Calculated effective hole mass and effective electron mass of crystals of three elements

For 11 crystals of three elements, the table gives the effective hole mass and effective electron mass as calculated with LDA in SIESTA. We relax the crystal structures with rev-vdW-DF2 before these calculations. Unlike the other values, the mean atomic mass follows directly from the formula.

```json
[
  {"crystal": "Sc2Ge2S5", "structure": "P-3m1", "hole mass (mₑ)": 0.55, "electron mass (mₑ)": 0.36, "mean atomic mass (u)": 43.94},
  {"crystal": "ScSbO3", "structure": "P4mm", "hole mass (mₑ)": 0.56, "electron mass (mₑ)": 0.30, "mean atomic mass (u)": 42.94},
  {"crystal": "W2Te3Se", "structure": "C2/m", "hole mass (mₑ)": 1.47, "electron mass (mₑ)": 0.49, "mean atomic mass (u)": 138.24},
  {"crystal": "ZrGeO3", "structure": "I4/m", "hole mass (mₑ)": 1.58, "electron mass (mₑ)": 0.45, "mean atomic mass (u)": 42.37},
  {"crystal": "WMoO6", "structure": "P2_1/m", "hole mass (mₑ)": 1.65, "electron mass (mₑ)": 0.48, "mean atomic mass (u)": 46.97},
  {"crystal": "Ge2SeS", "structure": "P2_1/m", "hole mass (mₑ)": 0.45, "electron mass (mₑ)": 0.24, "mean atomic mass (u)": 64.07},
  {"crystal": "CdSnO2", "structure": "P4/nmm", "hole mass (mₑ)": 0.80, "electron mass (mₑ)": 0.54, "mean atomic mass (u)": 65.78},
  {"crystal": "CdSnO2", "structure": "Cm", "hole mass (mₑ)": 2.00, "electron mass (mₑ)": 1.25, "mean atomic mass (u)": 65.78},
  {"crystal": "Hf2Se3S", "structure": "P3m1", "hole mass (mₑ)": 0.24, "electron mass (mₑ)": 0.44, "mean atomic mass (u)": 104.33},
  {"crystal": "CdNi2Br6", "structure": "C2/m", "hole mass (mₑ)": 1.40, "electron mass (mₑ)": 1.68, "mean atomic mass (u)": 78.80},
  {"crystal": "Sc2Ge2Se5", "structure": "P-3m1", "hole mass (mₑ)": 0.65, "electron mass (mₑ)": 0.24, "mean atomic mass (u)": 70.00}
]
```

In most cases, a larger effective electron mass goes together with a larger effective hole mass. The tendency does not hold for Hf2Se3S and Sc2Ge2Se5. With 0.44 mₑ against 0.24 mₑ, Hf2Se3S has the larger effective electron mass, yet its effective hole mass (0.24 mₑ) is smaller than that of Sc2Ge2Se5 (0.65 mₑ).